The formation energy and shear modulus given here for 13 crystals of 5 elements were obtained by calculation, using MACE-MPA-0 as implemented in MACE 0.3.16.

```
crystal	structure	formation energy (eV/atom)	shear modulus (GPa)
Cs2Rb2CuIrC4	P3m1	0.1019	14.35
Mn2Cu4SiGeS8	Pm	-0.4753	25.13
Ga6In2SbAsP6	Cm	-0.3033	34.57
ScNbAlGaSb2	Cm	-0.2924	38.35
BaSrZnTeO6	F-43m	-2.1293	50.90
YSc3AlGaN6	C2	-1.3645	54.50
ScAlGaBN4	Aem2	-0.9851	83.99
Zn4SiGe2SnN8	P1	-0.3251	85.94
Na4Ta2NbBiO12	I4/mmm	-2.3210	89.51
Sr4Ti2TaNbO12	I4/mmm	-3.1591	89.81
SrSiGePbO6	Pmmm	-2.1367	101.83
Y2Sc4AlInN8	Fmmm	-1.4397	118.77
ZrTi2VC2N2	P2/m	-1.1916	159.77
```

The formation energy and the shear modulus tend to run in opposite directions here: a higher formation energy usually comes with a lower shear modulus. Not every pair follows the trend. ZrTi2VC2N2, whose formation energy is higher than that of Na4Ta2NbBiO12 (-1.1916 eV/atom versus -2.3210 eV/atom), has a shear modulus of 159.77 GPa, which is higher than the 89.51 GPa found for Na4Ta2NbBiO12. Among the crystals, 4 contain oxygen. Their mean formation energy is -2.4365 eV/atom, compared with -0.6972 eV/atom for the others.